# Table of effective electron mass, density, volume per atom and minimum direct gap for crystals of three elements

This data set lists the effective electron mass, density, volume per atom and minimum direct gap of 10 crystals of three elements. All values were calculated with r2SCAN in the unnamed code.

```
crystal	structure	electron mass (mₑ)	density (g/cm³)	volume per atom (Å³)	minimum direct gap (eV)
BaHfS3	P6_3/mmc	0.2	5.369	25.486	0.476
LiInTe2	I-42d	0.2	4.687	33.389	1.911
Si4GeSn	P3m1	0.3	3.686	22.799	0.544
ZnSiN2	Pna2_1	0.3	4.909	10.274	4.153
Y4InN5	R-3m	0.4	6.308	14.228	1.576
Cs2PtI6	Fm-3m	0.4	5.246	42.988	0.778
Rb2PbO3	Cmcm	0.5	5.773	20.430	1.843
LiAlO2	R-3m	0.5	3.423	7.994	7.599
YB3O6	Ibam	1.0	3.685	9.793	5.865
Hf3TiO8	Amm2	2.6	9.104	10.812	3.323
```

Of the crystals listed, LiAlO2 has the smallest volume per atom (7.994 Å³) and Cs2PtI6 the largest (42.988 Å³). In most cases, the entries with a larger volume per atom are those with a smaller minimum direct gap. LiInTe2 and Si4GeSn go against this tendency. The volume per atom of LiInTe2 is larger (33.389 Å³ compared with 22.799 Å³), but its minimum direct gap, at 1.911 eV, is larger than the 0.544 eV of Si4GeSn. Cs2PtI6 is a further exception: its volume per atom of 42.988 Å³ is larger than the 25.486 Å³ of BaHfS3, yet its minimum direct gap of 0.778 eV is larger than that of BaHfS3 (0.476 eV). Splitting the table, the 4 crystals that contain oxygen average 12.257 Å³ in volume per atom, and the remainder 24.861 Å³.